# Volumes per atom for a set of crystals of space group Pm

Calculations with PBE, carried out in VASP, yielded the volumes per atom of the 12 crystals of space group Pm shown in the table. The mean atomic mass listed in the table is obtained from the formula alone.

\begin{tabular}{lrr}
\hline
crystal & mean atomic mass (u) & volume per atom (Å³) \\
\hline
Rb16H & 80 & 82.20 \\
K16H & 37 & 69.37 \\
Na16H & 22 & 35.62 \\
Ca2Sn2N & 66 & 23.55 \\
Cd3SO2 & 67 & 17.83 \\
TaSi2 & 79 & 16.49 \\
SnO2 & 50 & 14.53 \\
BaTiO3 & 47 & 13.66 \\
MgH2 & 9 & 12.17 \\
AlSi11N15 & 20 & 11.02 \\
BaBe5H10 & 12 & 9.23 \\
Be3H & 7 & 7.89 \\
\hline
\end{tabular}

In most cases, the mean atomic mass is higher where the volume per atom is larger. An exception is formed by K16H and TaSi2: K16H has the larger volume per atom (69.37 Å³ against 16.49 Å³), yet its mean atomic mass is lower (37 u against 79 u). Among the crystals listed, Rb16H has the largest volume per atom, at 82.20 Å³, and Be3H the smallest, at 7.89 Å³. A steady rise of the volume per atom is found along the series Na16H 35.62 Å³, K16H 69.37 Å³, Rb16H 82.20 Å³, where only one element changes down a group.